# Calculated change in volume per atom, maximum gap near the Fermi level and distance to the site's neighbours of point defects in crystals that contain arsenic

Calculated values (r2SCAN, VASP 6.6.1) of the change in volume per atom, maximum gap near the Fermi level and distance to the site's neighbours are listed for 11 point defects in crystals that contain arsenic.

| crystal | crystal structure | defect | change in volume (%) | max. gap near the Fermi level (eV) | mean distance to neighbours (Å) |
|---|---|---|---|---|---|
| Al2Ga4As3P3 | Pm | Sn-doped, cell of 24 atoms | 3.221 | 0.45 | 2.5754 |
| Al3Ga2As5 | R3m | Pb-doped, cell of 30 atoms | 2.938 | 0.78 | 2.7599 |
| Al2In3As5 | Cm | Te-doped, cell of 30 atoms | 2.726 | 0.81 | 2.8382 |
| AlIn3As2P2 | Cmm2 | Sn-doped, cell of 32 atoms | 1.586 | 0.66 | 2.7038 |
| MgSiAs2 | I-42d | Ga-doped, cell of 32 atoms | 0.748 | 1.52 | 2.4422 |
| Al2AsP | P3m1 | Se-doped, cell of 48 atoms | 0.213 | 1.33 | 2.5396 |
| Al3GaSb3As | R3m | 8.33% Sn | 0.081 | 0.40 | 2.6294 |
| Sr3AlAs3 | Cmce | Ga-doped, cell of 28 atoms | −0.024 | 1.16 | 2.5093 |
| Al5Sb2As2P | Cm | Te-doped, cell of 30 atoms | −0.325 | 1.19 | 2.7222 |
| Si3As4 | P-43m | P-doped, cell of 28 atoms | −0.864 | 0.64 | 2.2880 |
| In4AsP3 | R3m | Ga-doped, cell of 32 atoms | −1.410 | 0.66 | 2.4279 |

The maximum gap near the Fermi level is largest for Ga-doped MgSiAs2 (1.52 eV) and smallest for Al3GaSb3As with 8.33% Sn (0.40 eV). In this table, distance to the site's neighbours and maximum gap near the Fermi level show no clear relation. Average maximum gap near the Fermi level of the 3 crystals that contain gallium: 0.54 eV. Of the others: 1.00 eV.